The table below lists the formation energy, lattice parameter a, density and transverse speed of sound of 14 crystals of space group P3m1 that contain carbon, all of which I calculated with MACE-MPA-0 in MACE.

```
crystal     formation energy (eV/atom)  a (Å)  density (g/cm³)  transverse speed of sound (km/s)
WMoGeC                           0.060  2.922             11.8                              2.56
Ti3Nb3C2N4                      −1.174  3.075              6.7                              4.54
HfTi3Al2C2                      −0.707  3.126              5.7                              3.85
TiTaNbC3                        −0.726  3.134              9.1                              4.74
ZrTaCN                          −1.076  3.142             10.6                              3.80
ZrTaAlC                         −0.611  3.207              8.2                              3.32
Si5GeSnC5                        0.154  3.213              4.3                              4.19
Si6GeSn2C7                       0.188  3.231              4.5                              3.65
Ti2NbSiC4                       −0.070  3.291              4.3                              3.46
TiTa2SiC4                       −0.086  3.314              7.8                              2.80
Hf2NbSiC4                       −0.095  3.410              7.6                              2.26
Zr2NbSiC4                       −0.016  3.451              5.0                              2.58
SiGePbC                          0.597  3.803              6.7                              1.75
GePb2C                           0.945  4.072              8.3                              1.47
```

The transverse speed of sound and the lattice parameter a mostly move in opposite directions: when the transverse speed of sound is higher, the lattice parameter a is usually smaller. I noticed at least one case that does not fit. With 4.19 km/s, the transverse speed of sound of Si5GeSnC5 is higher than the 2.56 km/s of WMoGeC, but the lattice parameter a of Si5GeSnC5 is larger, at 3.213 Å against 2.922 Å. The transverse speed of sound decreases steadily through the series Ti2NbSiC4 3.46 km/s, Zr2NbSiC4 2.58 km/s, Hf2NbSiC4 2.26 km/s, in which one element is swapped for the next heavier one in the same group. The transverse speed of sound ranges from 1.47 km/s for GePb2C to 4.74 km/s for TiTaNbC3. Averaged over the 5 crystals that contain titanium, the transverse speed of sound is 3.88 km/s. For the remaining crystals the average is 2.84 km/s.